Listed here are 13 single layers together with their electron affinity, band gap and ionisation energy. The values come from PW91 calculations run in GPAW. The structures used here come from an earlier relaxation with PBEsol.

```json
[
  {"crystal": "InI", "electron affinity (eV)": 2.597, "band gap (eV)": 2.08, "ionisation energy (eV)": 4.7},
  {"crystal": "InBr", "electron affinity (eV)": 2.567, "band gap (eV)": 2.37, "ionisation energy (eV)": 4.9},
  {"crystal": "InCl", "electron affinity (eV)": 2.405, "band gap (eV)": 2.77, "ionisation energy (eV)": 5.2},
  {"crystal": "SnO", "electron affinity (eV)": 2.444, "band gap (eV)": 3.07, "ionisation energy (eV)": 5.5},
  {"crystal": "WMoS4", "electron affinity (eV)": 4.052, "band gap (eV)": 1.81, "ionisation energy (eV)": 5.9},
  {"crystal": "Mg2Cd2I5Cl3", "electron affinity (eV)": 3.969, "band gap (eV)": 2.16, "ionisation energy (eV)": 6.1},
  {"crystal": "MgCdI4", "electron affinity (eV)": 3.955, "band gap (eV)": 2.35, "ionisation energy (eV)": 6.3},
  {"crystal": "GaIn2S3", "electron affinity (eV)": 4.250, "band gap (eV)": 2.15, "ionisation energy (eV)": 6.4},
  {"crystal": "CaMg2Br6", "electron affinity (eV)": 2.749, "band gap (eV)": 4.68, "ionisation energy (eV)": 7.4},
  {"crystal": "KBiCl4", "electron affinity (eV)": 4.748, "band gap (eV)": 2.69, "ionisation energy (eV)": 7.4},
  {"crystal": "NaBiCl4", "electron affinity (eV)": 4.747, "band gap (eV)": 2.84, "ionisation energy (eV)": 7.6},
  {"crystal": "MgCdCl4", "electron affinity (eV)": 3.635, "band gap (eV)": 4.29, "ionisation energy (eV)": 7.9},
  {"crystal": "GeSnO4", "electron affinity (eV)": 5.525, "band gap (eV)": 2.94, "ionisation energy (eV)": 8.5}
]
```

Crystals with a larger electron affinity tend to have a higher ionisation energy as well. The trend does not hold for WMoS4 and CaMg2Br6. Although WMoS4 has a larger electron affinity (4.052 eV versus 2.749 eV), its ionisation energy is lower, at 5.9 eV compared with 7.4 eV.